**Crystals that contain gallium compared by transverse speed of sound, bulk modulus and shear modulus**

The transverse speed of sound, bulk modulus and shear modulus shown here were calculated for 13 crystals that contain gallium with the unnamed plane-wave code at the r2SCAN level.

| crystal | transverse speed of sound (km/s) | bulk modulus (GPa) | shear modulus (GPa) |
|---|---|---|---|
| GaInO3 (R-3) | 3.41 | 201.87 | 80.87 |
| YGaO3 (R32) | 3.46 | 179.56 | 68.09 |
| GaIn2BiO6 (R3) | 2.73 | 169.14 | 58.50 |
| Lu2AlGaO6 (R3) | 3.25 | 164.43 | 89.73 |
| Gd3GaO6 (R3) | 2.70 | 145.13 | 56.97 |
| AlGaAu (half-Heusler) | 1.86 | 109.32 | 30.73 |
| Al2GaInP4 (Pm) | 3.66 | 83.06 | 46.39 |
| AlGa4InAs3P3 (P1) | 3.21 | 76.68 | 46.97 |
| AlGaSbP (P222_1) | 3.14 | 68.07 | 41.74 |
| Ga2In2SbP3 (Cmm2) | 2.79 | 67.18 | 37.71 |
| Ga2SbP (P-4m2) | 2.95 | 66.99 | 43.48 |
| Ga3InSb2As2 (Fmm2) | 2.51 | 57.25 | 34.59 |
| Cs2LiGaH4F2 (C2/m) | 1.85 | 22.91 | 13.38 |

The highest bulk modulus belongs to GaInO3 with 201.87 GPa, the lowest bulk modulus to Cs2LiGaH4F2 with 22.91 GPa. In general, the shear modulus increases with the bulk modulus, though not in every case. The trend does not always hold. AlGaAu has a higher bulk modulus than Ga2SbP (109.32 GPa against 66.99 GPa), yet its shear modulus is lower: 30.73 GPa compared with 43.48 GPa. A further case is YGaO3 against Lu2AlGaO6. Although YGaO3 has the higher bulk modulus (179.56 GPa versus 164.43 GPa), its shear modulus is lower, at 68.09 GPa compared with 89.73 GPa for Lu2AlGaO6. A mean bulk modulus of 172.03 GPa holds for the 5 crystals that contain oxygen. The rest average 68.93 GPa.